**Calculated maximum atomic spin moment and gap between filled and empty levels of point defects in crystals that contain zirconium**

Below are the maximum atomic spin moment and gap between filled and empty levels of 7 point defects in crystals that contain zirconium. These were computed, not measured. We used LDA as run in CP2K. Before these calculations, the structures were relaxed with PBE.

| crystal | crystal structure | defect | max. spin moment of an atom (μB) | gap between filled and empty levels (eV) |
|---|---|---|---|---|
| ZrTiO4 | I-4m2 | Zr vacancy, cell of 29 atoms | 1.24 | 0.12 |
| Zr2TiGeO8 | Pmmm | N-doped, cell of 36 atoms | 0.94 | 0.73 |
| ZrGeSn2O8 | I-4 | Sn vacancy (4-fold site), cell of 23 atoms | 0.72 | 0.12 |
| ZrO2 | P2_1/c | 6.25% N | 0.66 | 0.24 |
| ZrZnF6 | Fm-3m | Zr vacancy, cell of 31 atoms | 0.47 | 0.00 |
| Zr3Ge3N8 | R3 | N vacancy (next to 1 Ge and 2 Zr), cell of 27 atoms | 0.40 | 0.02 |
| Zr3N4 | Fd-3m | Zr vacancy (6-fold site), cell of 27 atoms | 0.36 | 0.00 |

We saw a tendency in the table. Where the maximum atomic spin moment was larger, the gap between filled and empty levels was mostly larger too. The tendency failed for the Zr vacancy in ZrTiO4 and ZrO2 with 6.25% N. The Zr vacancy in ZrTiO4 had a larger maximum atomic spin moment (1.24 μB against 0.66 μB). But its gap between filled and empty levels of 0.12 eV was smaller than the 0.24 eV of ZrO2 with 6.25% N. The 4 crystals that contain oxygen had a mean gap between filled and empty levels of 0.30 eV. The others averaged 0.01 eV.